I ran MACE-MPA-0 calculations in MACE for 10 crystals of space group C2/m, and the table gives the Debye temperature, minimum optical phonon frequency, formation energy and volume per atom that came out of them.

\begin{tabular}{lrrrr}
\hline
crystal & elastic Debye temperature (K) & min. optical phonon at Γ (cm⁻¹) & formation energy (eV/atom) & volume per atom (Å³) \\
\hline
SnPb5Te6 & 166 & 24.78 & -0.411 & 34.97 \\
CsLaNi4As4 & 226 & 39.88 & -0.488 & 19.76 \\
TaWSiC & 380 & 49.70 & -0.186 & 12.93 \\
Mg3ZnSe4 & 347 & 59.59 & -1.031 & 20.46 \\
NiRuSi4 & 388 & 81.91 & -0.392 & 14.10 \\
Co5Pd2 & 411 & 93.25 & 0.054 & 12.36 \\
Co3Ni2Si10 & 530 & 109.07 & -0.460 & 13.10 \\
Fe3Ni2 & 402 & 115.82 & 0.010 & 11.58 \\
Ti5NbN6 & 780 & 126.27 & -1.648 & 9.76 \\
MoP2 & 523 & 143.25 & -0.466 & 14.81 \\
\hline
\end{tabular}

Crystals with a higher minimum optical phonon frequency mostly have a higher Debye temperature as well. Mg3ZnSe4 and TaWSiC go against this: with 59.59 cm⁻¹ against 49.70 cm⁻¹, Mg3ZnSe4 has the higher minimum optical phonon frequency, while its Debye temperature (347 K) is lower than that of TaWSiC (380 K). I find the highest Debye temperature for Ti5NbN6, 780 K, and the lowest for SnPb5Te6, 166 K.